# Ionisation energy, electron affinity and surface energy of films with (010) faces that contain phosphorus

This table covers 9 films with (010) faces that contain phosphorus. The columns give ionisation energy, electron affinity and surface energy, calculated with r2SCAN using VASP 6.6.1.

```
crystal           crystal structure    film  ionisation energy (eV)  electron affinity (eV)  surface energy (J/m²)
In5Sb2AsP2(010)                  Cm   6.5 Å                   5.092                   4.428                   0.57
Al2In2BP5(010)                   Cm   7.7 Å                   5.637                   4.142                   0.72
HgP4(010)                    P2_1/c  13.0 Å                   5.071                   4.401                   0.73
Al2In3As3P2(010)                 Cm   6.2 Å                   5.509                   4.634                   0.78
CdP2(010)                    Pna2_1   8.2 Å                   5.003                   4.112                   0.80
Al4As3P(010)                     Cm   6.0 Å                   5.792                   4.360                   0.87
AlGa3PN3(010)                    Cm   8.3 Å                   5.251                   3.627                   0.91
Al2PN(010)                       Cm  15.6 Å                   5.722                   2.947                   1.05
Nb4As3P(010)                     Cm   3.4 Å                   4.889                   4.775                   1.84
```

Of all entries, Nb4As3P(010) has the highest surface energy (1.84 J/m²). In5Sb2AsP2(010) has the lowest (0.57 J/m²). No clear pattern links the surface energy to the electron affinity in this set. The 3 crystals that contain indium have a mean surface energy of 0.69 J/m². The others average 1.03 J/m².